# The mean nearest-neighbour distance and minimum direct gap of crystals of two elements from calculation

The 10 crystals of two elements in the table were treated with PBE+SOC in SIESTA, and their mean nearest-neighbour distance and minimum direct gap are given as calculated. Unlike the other columns, the mean atomic mass comes from the formula, not from the calculations.

```
crystal  structure  mean nearest-neighbour distance (Å)  mean atomic mass (u)  minimum direct gap (eV)
CdTe      wurtzite                                 2.85                120.00                    0.489
ZnTe      wurtzite                                 2.67                 96.49                    1.109
CsCl     rock salt                                 3.53                 84.18                    4.874
CaTe     rock salt                                 3.20                 83.84                    2.627
CsF       P6_3/mmc                                 2.91                 75.95                    4.760
AgCl     rock salt                                 2.82                 71.66                    3.014
CaS      rock salt                                 2.86                 36.07                    3.178
NaCl     rock salt                                 2.85                 29.22                    5.012
LiCl     rock salt                                 2.59                 21.20                    6.208
NaH      rock salt                                 2.42                 12.00                    4.643
```

Ordered by minimum direct gap, the crystals fall roughly into the reverse order of mean atomic mass. One departure from this trend concerns CsCl and AgCl. Although the minimum direct gap of CsCl is larger (4.874 eV versus 3.014 eV), its mean atomic mass is higher (84.18 u versus 71.66 u). Another counterexample concerns CsF and CaS. Although CsF has the larger minimum direct gap of the two (4.760 eV versus 3.178 eV), its mean atomic mass is higher (75.95 u versus 36.07 u). The minimum direct gap ranges from 0.489 eV for CdTe to 6.208 eV for LiCl.